## Crystals that contain tin: calculated degree of spin polarisation near the Fermi level and density of states near the Fermi level

The table below lists the degree of spin polarisation near the Fermi level and density of states near the Fermi level of 6 crystals that contain tin, all calculated with WC in Quantum ESPRESSO 7.5. For the structures themselves we relied on a previous relaxation with r2SCAN.

\begin{tabular}{lrrr}
\hline
crystal & structure & degree of spin polarisation (\%) & DOS within 0.2 eV of the Fermi level (states/eV per atom) \\
\hline
Fe2NiSn & F-43m & 38.56 & 0.67 \\
Fe2PtSn & F-43m & 26.11 & 0.49 \\
FeSn & P6/mmm & 19.17 & 0.77 \\
Fe2IrSn & F-43m & 18.42 & 0.59 \\
Fe2CoSn & F-43m & 33.79 & 0.75 \\
Fe2RuSn & F-43m & 47.56 & 0.67 \\
\hline
\end{tabular}

If we set the density of states near the Fermi level against the degree of spin polarisation near the Fermi level, no clear pattern emerges for these crystals. Of all the crystals listed, Fe2RuSn has the highest degree of spin polarisation near the Fermi level (47.56 %) and Fe2IrSn the lowest (18.42 %).